# Results for point defects in crystals that contain silicon: outward shift of the neighbours and maximum shift of a host atom

We ran PET-MAD-S 1.6+D3(BJ) calculations in UPET for 16 point defects in crystals that contain silicon, and the table shows the resulting outward shift of the neighbours and maximum shift of a host atom.

| crystal | crystal structure | defect | mean outward shift of neighbours (Å) | max. shift of a host atom (Å) |
|---|---|---|---|---|
| Ga2Si2O7 | C2/m | Si-on-Ga antisite, cell of 33 atoms | -0.23 | 0.69 |
| SiGeSnN4 | Pm | Sn-on-Ge antisite (site 1 of 2), cell of 28 atoms | 0.14 | 0.21 |
| Zn2SiGeAs4 | I-4 | As vacancy, cell of 39 atoms | -0.05 | 0.44 |
| Si5SnC6 | Pm | Si vacancy (site 3 of 5), cell of 23 atoms | 0.30 | 0.74 |
| Si3As4 | P-43m | As vacancy, cell of 27 atoms | -0.51 | 1.44 |
| SiGe2Sn | I-42d | Si vacancy, −3% biaxial strain in the (001) plane, cell of 31 atoms | -0.32 | 0.34 |
| SnSiO4 | Cmmm | Si-on-Sn antisite, cell of 24 atoms | -0.16 | 0.23 |
| Ti2Pt2SiGe | R3m | Ge-on-Ti antisite (site 1 of 2), cell of 24 atoms | -0.01 | 0.04 |
| NaSi2 | P4_132 | Na vacancy, cell of 23 atoms | 0.06 | 0.12 |
| SiGe4 | C2/m | Si vacancy, cell of 29 atoms | -0.34 | 0.39 |
| Si2GeN4 | P2_1/m | Ge-on-Si antisite (site 2 of 2), cell of 28 atoms | 0.07 | 0.08 |
| SiGe5N8 | Pm | Si-on-Ge antisite (site 5 of 5), cell of 28 atoms | -0.08 | 0.09 |
| TiSiC2 | P6_3mc | Si-on-C antisite (next to 3 Si and 1 Ti), cell of 32 atoms | 0.30 | 0.77 |
| SiGe7 | Cmm2 | Si-on-Ge antisite (site 2 of 4), −1% biaxial strain in the (110) plane, cell of 32 atoms | -0.05 | 0.05 |
| SiGeS2O2 | C2 | Si-on-Ge antisite (next to 4 O), cell of 24 atoms | -0.13 | 0.20 |
| SiC | Cmmm | C-on-Si antisite, cell of 28 atoms | -0.27 | 0.28 |

For these crystals, outward shift of the neighbours and maximum shift of a host atom vary largely independently of each other. If you sort by maximum shift of a host atom, the As vacancy in Si3As4 comes out on top with 1.44 Å, while the Ge-on-Ti antisite in Ti2Pt2SiGe sits at the bottom with 0.04 Å.